The table below gives the Debye temperature, volume per atom and bulk modulus of 15 crystals of space group Fd-3m, calculated with MACE-MPA-0 in MACE.

```
crystal	elastic Debye temperature (K)	volume per atom (Å³)	bulk modulus (GPa)
NiIr	411.3	13.0	290
Lu2Si2O7	601.0	9.9	224
MgNiO2	713.4	9.7	167
Sn2As2O7	498.7	12.6	153
Cd2Sb2O7	485.0	12.9	146
CsSe2O6	494.4	13.9	100
Co3Se4	303.8	17.5	100
KTe2O6	433.2	16.1	97
NaTe2O6	446.0	16.0	83
Al3Te4	226.1	28.3	51
KFe2S6	202.0	20.1	49
Si3Sb4	179.4	26.7	49
KRu2S6	133.6	22.2	44
SnS2	286.0	23.8	42
In3Te4	131.1	34.8	39
```

The bulk modulus and the volume per atom broadly move in opposite directions: entries whose bulk modulus is higher mostly have a volume per atom that is smaller. Al3Te4 and KRu2S6 illustrate an exception: the bulk modulus of Al3Te4 (51 GPa) is higher than that of KRu2S6 (44 GPa), but the volume per atom of Al3Te4 (28.3 Å³) is larger than that of KRu2S6 (22.2 Å³).